The table below lists the calculated band gap, volume per atom and density of 9 crystals that contain antimony, obtained with PBEsol+SOC in VASP. Unlike the other columns, the mean atomic mass comes from the chemical formula, not from the calculations.

```
crystal                band gap (eV)  mean atomic mass (u)  volume per atom (Å³)  density (g/cm³)
Al2SbAs (P-4m2)                 0.44                  62.7                  26.0             4.00
AlBSbP (P3m1)                   0.48                  47.6                  19.3             4.09
AlSb (zinc blende)              0.92                  74.4                  29.4             4.21
ScNiSb (half-Heusler)           0.23                  75.1                  18.3             6.81
ScPdSb (half-Heusler)           0.23                  91.0                  20.8             7.28
Mo2SbAs (P-6m2)                 0.00                  97.1                  17.4             9.25
ScPtSb (half-Heusler)           0.52                 120.6                  20.9             9.57
Ni3Sb (P6_3/mmc)                0.00                  74.5                  12.5             9.93
PtSb (NiAs type)                0.00                 158.4                  20.6            12.80
```

Band gap and volume per atom tend to move together here, a larger band gap mostly coming with a larger volume per atom. AlBSbP runs against this trend. Its band gap is larger than that of ScPdSb (0.48 eV against 0.23 eV), yet its volume per atom is smaller (19.3 Å³ against 20.8 Å³).

Another exception appears with ScNiSb and PtSb: ScNiSb has the larger band gap (0.23 eV against 0.00 eV), yet its volume per atom is smaller than that of PtSb (18.3 Å³ against 20.6 Å³). If only the 3 crystals that contain aluminium are taken, the mean band gap is 0.61 eV. Without them it is 0.16 eV.